Listed here are the distance to the site's neighbours and change in volume per atom of 14 point defects in crystals that contain oxygen. Each value was computed with r2SCAN in the unnamed plane-wave code.

```
crystal	crystal structure	defect	mean distance to neighbours (Å)	change in volume (%)
BaZnSO	Cmcm	La-doped, cell of 32 atoms	2.550	-1.46
SiO2	I-42d	Ge-doped, cell of 24 atoms	2.411	3.80
ZrHfO4	P-4m2	12.5% Y	2.247	1.05
RuO2	rutile	12.5% Cd	2.188	3.43
MgZn3O4	P3m1	F-doped, cell of 32 atoms	2.152	1.85
Ca2Ga2O5	Ima2	12.5% Cd	2.134	1.98
VO2	rutile	6.25% F	2.127	1.80
Ta2O5	Pmmn	12.5% Sn	2.048	0.91
PbO2	Pbcn	Sb-doped, cell of 24 atoms	2.019	-0.60
GeO2	rutile	12.5% Se	1.997	3.31
Mg2Zn3CdO6	Cm	Li-doped, cell of 36 atoms	1.981	-0.91
ZnSb2O4	P4_2/mbc	Al-doped, cell of 28 atoms	1.925	-4.85
TiO2	C2/m	6.25% N	1.885	0.85
MgWO4	P2/c	P-doped, cell of 24 atoms	1.737	11.46
```

The distance to the site's neighbours is largest for La-doped BaZnSO (2.550 Å) and smallest for P-doped MgWO4 (1.737 Å). The distance to the site's neighbours and the change in volume per atom show no clear relation here.